Band gaps of crystals that contain gold

None of the values below were measured. The band gaps of these 6 crystals that contain gold were calculated with PBEsol+D3 in PySCF 2.15.1. The atoms sit where a prior relaxation with r2SCAN placed them. The mean atomic mass is not a result of the calculations. It follows directly from the chemical formula.

```
crystal  structure  band gap (eV)  mean atomic mass (u)
Cs3AuTe   P6_3/mmc           1.98                 144.7
Cs3AuSe   P6_3/mmc           1.76                 134.9
Cs3AuS    P6_3/mmc           1.69                 125.6
Ba2AuP     Heusler           0.46                 125.7
Sr2AuP     Heusler           0.44                 100.8
Ca2AuP     Heusler           0.19                  77.0
```

By and large, the higher the mean atomic mass, the larger the band gap. Ba2AuP and Cs3AuS go against this tendency. Ba2AuP has the higher mean atomic mass (125.7 u against 125.6 u), yet its band gap is smaller than that of Cs3AuS: 0.46 eV compared with 1.69 eV. Take Cs3AuS and Ba2AuP. Their mean atomic masses almost coincide at 125.6 u and 125.7 u, but their band gaps, 1.69 eV and 0.46 eV, are clearly apart.